The table below lists the volumes per atom of 18 crystals of space group Pmma, calculated with EAM in LAMMPS 22 Jul 2025. The mean atomic mass needs no calculation, since it follows from the formula alone.

\begin{tabular}{lrr}
\hline
crystal & volume per atom (Å³) & mean atomic mass (u) \\
\hline
Fe3Co & 11.55 & 57 \\
ZrAlFe4 & 13.65 & 57 \\
FeNi & 11.42 & 57 \\
Fe2CoNi & 11.37 & 57 \\
FeCoNi2 & 11.15 & 58 \\
Fe4Co2NiPd & 11.96 & 63 \\
Fe2CoNi4Pd & 11.71 & 64 \\
AlAg & 16.87 & 67 \\
CoAg & 14.27 & 83 \\
CuAg & 14.65 & 86 \\
FeNi2Pt & 11.65 & 92 \\
FeNi2Au & 12.63 & 93 \\
TaMo3 & 16.09 & 117 \\
WMo3 & 15.75 & 118 \\
TiPt & 16.22 & 121 \\
TiAu & 17.92 & 122 \\
CoPt & 12.72 & 127 \\
AgAu & 16.85 & 152 \\
\hline
\end{tabular}

TiAu has the largest volume per atom in the table, at 17.92 Å³, whereas the smallest volume per atom belongs to FeCoNi2, at 11.15 Å³. Crystals with a larger volume per atom tend to have a higher mean atomic mass as well, although the trend is not perfect. The trend does not hold everywhere. Compare AlAg and CoPt, with a volume per atom of 16.87 Å³ and 12.72 Å³ respectively. Although AlAg has the larger volume per atom, its mean atomic mass of 67 u is lower than the 127 u found for CoPt. The mean volume per atom is 11.90 Å³ among the 9 crystals that contain iron and 15.70 Å³ among the remainder. AlAg and AgAu have nearly the same volume per atom (16.87 Å³ and 16.85 Å³), but clearly different values of mean atomic mass: 67 u and 152 u.